# Surface energy, density of states near the Fermi level and work function for a set of films with (001) faces that contain nitrogen

Unnamed-code calculations at the r2SCAN level gave the surface energy, density of states near the Fermi level and work function of 13 films with (001) faces that contain nitrogen shown in the table.

| crystal | crystal structure | film | surface energy (J/m²) | DOS within 0.2 eV of the Fermi level (states/eV per atom) | work function (eV) |
|---|---|---|---|---|---|
| Hf3CN2(001) | Immm | 19.3 Å | 2.7 | 0.309 | 2.724 |
| LaNiBN(001) | P4/nmm | 14.7 Å | 0.9 | 0.522 | 2.162 |
| HfTi4N4(001) | I4/m | 6.3 Å | 1.6 | 0.364 | 2.580 |
| TiN(001) | rock salt | 14.7 Å | 1.5 | 0.450 | 2.721 |
| Ti6CN5(001) | Cmmm | 12.8 Å | 1.4 | 0.364 | 2.824 |
| Ti2N(001) | rutile | 6.1 Å | 2.9 | 0.943 | 3.101 |
| HfN(001) | rock salt | 4.5 Å | 1.7 | 0.425 | 2.662 |
| Ti2CrN3(001) | Immm | 8.8 Å | 2.8 | 0.333 | 3.191 |
| Ta4N5(001) | I4/m | 6.4 Å | 1.6 | 0.301 | 2.696 |
| ZrTi4N5(001) | I4/m | 8.6 Å | 1.5 | 0.448 | 2.484 |
| ThN(001) | rock salt | 12.8 Å | 1.3 | 0.449 | 2.049 |
| HfVN2(001) | Pmmn | 15.3 Å | 2.6 | 0.473 | 3.772 |
| ZrN(001) | rock salt | 13.7 Å | 1.5 | 0.297 | 2.130 |

The density of states near the Fermi level ranges from 0.297 states/eV per atom for ZrN(001) to 0.943 states/eV per atom for Ti2N(001). No clear relation between the work function and the density of states near the Fermi level can be seen in this table.